# Results for crystals of space group P-1: lattice parameter b, band gap and formation energy

The table below lists the lattice parameter b, band gap and formation energy of 9 crystals of space group P-1, all calculated with AM05 in SIESTA.

| crystal | b (Å) | band gap (eV) | formation energy (eV/atom) |
|---|---|---|---|
| TiTlAsSe5 | 7.3470 | 0.639 | -0.498 |
| Y4Al2Si4SnPb | 7.2676 | 0.000 | -0.551 |
| LaB2BrO4 | 6.6501 | 3.489 | -2.693 |
| LaB2ClO4 | 6.6220 | 4.422 | -2.747 |
| K4PbO4 | 6.5929 | 1.761 | -1.380 |
| V2O5 | 6.5532 | 1.913 | -2.319 |
| K4TiO4 | 6.4165 | 3.427 | -2.237 |
| Sc2AlGaN4 | 6.1278 | 0.925 | -1.433 |
| PdBiSb | 5.5211 | 0.000 | -0.241 |

The formation energy ranges from -2.747 eV/atom for LaB2ClO4 to -0.241 eV/atom for PdBiSb. Crystals with a higher formation energy tend to have a smaller band gap, though not necessarily without exceptions. TiTlAsSe5 and Y4Al2Si4SnPb run against this pattern. TiTlAsSe5 has the higher formation energy (-0.498 eV/atom vs. -0.551 eV/atom), and still its band gap, 0.639 eV, is larger than the 0.000 eV found for Y4Al2Si4SnPb. The mean formation energy is -2.275 eV/atom among the 5 entries that contain oxygen and -0.681 eV/atom among those that do not.